## Table of band gap, Debye temperature and Young's modulus for crystals of space group Amm2 that contain phosphorus

For 7 crystals of space group Amm2 that contain phosphorus we calculated the band gap, Debye temperature and Young's modulus with r2SCAN, using VASP, and the results are collected in the following table.

```
crystal,band gap (eV),elastic Debye temperature (K),Young's modulus (GPa)
In4As3P,0.3,260.9,78
Ga4SbP3,0.4,383.2,121
Ga4As3P,1.2,370.8,123
ZrPN3,1.0,562.0,169
TiPN3,0.9,642.1,171
HfPN3,1.2,481.6,191
B4AsP3,1.3,956.7,368
```

The largest band gap belongs to B4AsP3 (1.3 eV). The smallest band gap belongs to In4As3P (0.3 eV). On the whole, the Young's modulus goes up with the band gap: where the band gap is larger, the Young's modulus tends to be higher too. Ga4As3P and TiPN3 go against this. Although Ga4As3P has the larger band gap of the two, 1.2 eV against 0.9 eV, its Young's modulus is lower, 123 GPa against 171 GPa.